The table below lists the effective hole mass, density and band gap of 14 crystals of space group Cmcm, calculated with rev-vdW-DF2 in VASP 6.6.1. The column for the mean atomic mass requires no calculation, as it is given by the formula of each crystal.

```
crystal    hole mass (mₑ)  density (g/cm³)  mean atomic mass (u)  band gap (eV)
AlGaBN3             0.940              4.1                  24.9          2.351
Ge2O3               1.701              5.5                  38.7          2.288
AlGa2N3             0.427              5.3                  34.7          1.800
AlInBN3             0.900              4.9                  32.4          1.204
CuBiTeCl2           1.138              6.1                  94.2          1.200
InBr                0.299              5.0                  97.4          1.117
PbS                 0.204              7.6                 119.6          1.059
ScBiSeO2            0.476              7.1                  73.0          0.918
GaInBN3             0.378              5.7                  39.6          0.709
YAlBN3              0.894              4.2                  28.1          0.642
B3PN2               0.223              2.3                  15.2          0.621
PbTe                0.173              8.2                 167.4          0.610
GeS                 0.133              4.3                  52.3          0.420
SnS                 0.120              5.2                  75.4          0.327
```

The density is highest for PbTe, where it reaches 8.2 g/cm³, and lowest for B3PN2, where it comes to 2.3 g/cm³. The table suggests that the mean atomic mass generally follows the density: crystals whose density is higher mostly have a mean atomic mass that is higher too. GaInBN3 is one case that doesn't fit. Its density of 5.7 g/cm³ is higher than the 5.0 g/cm³ of InBr. Its mean atomic mass of 39.6 u is lower than the 97.4 u of InBr. One might expect InBr, with its heavier atoms, to be denser than GaInBN3. It is less dense because its volume per atom is 32.19 Å³, compared with 11.62 Å³ for GaInBN3, and density is the mean atomic mass divided by this volume. If we separate out the 5 crystals that contain boron, their mean density comes to 4.2 g/cm³, compared with 6.0 g/cm³ for the others.